Here are 11 films with (100) faces with their surface energy and maximum atomic spin moment. The values come from PBE calculations run in GPAW.

```
crystal        crystal structure    film  surface energy (J/m²)  max. spin moment of an atom (μB)
NaMnP(100)                P4/nmm   5.6 Å                   0.94                               2.8
YCrO3(100)                  Pnma   8.4 Å                   1.40                               2.6
Fe2As(100)                P4/nmm   9.2 Å                   1.30                               2.6
MnP(100)                    Pnma   5.2 Å                   2.37                               2.6
CaMnSi(100)               P4/nmm   5.9 Å                   1.20                               2.4
FeCoN(100)                Pmn2_1   4.2 Å                   1.60                               2.3
Co2Cu4Ag(100)               C2/m  10.5 Å                   1.70                               1.8
NbCr3C4(100)                C2/m   4.8 Å                   2.42                               1.3
Ni3Pd2(100)                 C2/m   7.4 Å                   1.83                               0.9
Ni5Ag2(100)                 C2/m  15.3 Å                   1.59                               0.8
TiTaO4(100)                I-4m2   3.9 Å                   0.59                               0.3
```

The maximum atomic spin moment runs from 0.3 μB for TiTaO4(100) up to 2.8 μB for NaMnP(100). Surface energy and maximum atomic spin moment don't follow each other in any obvious way here.